Outward shift of the neighbours, maximum shift of a host atom and defect formation energy of point defects in crystals that contain oxygen

The values below are calculated with MACE-MPA-0 in MACE 0.3.16 and cover the outward shift of the neighbours, maximum shift of a host atom and defect formation energy of 11 point defects in crystals that contain oxygen.

<table>
<tr><th>crystal</th><th>crystal structure</th><th>defect</th><th>mean outward shift of neighbours (Å)</th><th>max. shift of a host atom (Å)</th><th>defect formation energy (eV)</th></tr>
<tr><td>SnSiO4</td><td>P-42_1m</td><td>Sn vacancy, cell of 23 atoms</td><td>0.053</td><td>0.083</td><td>9.94</td></tr>
<tr><td>MgZnO2</td><td>R-3m</td><td>Mg vacancy, −1.6% biaxial strain in the (0001) plane, cell of 27 atoms</td><td>0.171</td><td>0.175</td><td>6.01</td></tr>
<tr><td>SiGeO4</td><td>Pc</td><td>Si-on-Ge antisite, cell of 24 atoms</td><td>-0.132</td><td>0.187</td><td>-3.50</td></tr>
<tr><td>SiGeN2O</td><td>Cc</td><td>Si-on-Ge antisite, cell of 30 atoms</td><td>-0.105</td><td>0.196</td><td>-2.67</td></tr>
<tr><td>AlInO3</td><td>P6_3/mmc</td><td>In-on-Al antisite, cell of 30 atoms</td><td>0.202</td><td>0.218</td><td>3.89</td></tr>
<tr><td>La3YO6</td><td>P3m1</td><td>O vacancy (site 4 of 6), cell of 29 atoms</td><td>0.171</td><td>0.220</td><td>5.85</td></tr>
<tr><td>Cu3AgO2</td><td>R-3m</td><td>Ag-on-Cu antisite, cell of 24 atoms</td><td>0.239</td><td>0.243</td><td>0.62</td></tr>
<tr><td>AlGa2InO6</td><td>Cm</td><td>Ga vacancy (site 2 of 2), cell of 29 atoms</td><td>0.082</td><td>0.272</td><td>9.02</td></tr>
<tr><td>SiGe2SnO8</td><td>Imm2</td><td>O vacancy (site 3 of 4), cell of 35 atoms</td><td>-0.029</td><td>0.330</td><td>4.28</td></tr>
<tr><td>CaCdBi4O12</td><td>Pm</td><td>Bi vacancy (site 1 of 2), cell of 35 atoms</td><td>0.006</td><td>0.595</td><td>8.77</td></tr>
<tr><td>BaZrO3</td><td>cubic perovskite</td><td>Ba-on-Zr antisite, cell of 40 atoms</td><td>0.227</td><td>0.775</td><td>8.67</td></tr>
</table>

Knowing the defect formation energy of a crystal here says little about its outward shift of the neighbours. Averaged over the 3 crystals that contain germanium, the defect formation energy is -0.63 eV, compared with 6.60 eV for the rest. The Sn vacancy in SnSiO4 has the highest defect formation energy in the table (9.94 eV), and the Si-on-Ge antisite in SiGeO4 has the lowest defect formation energy (-3.50 eV).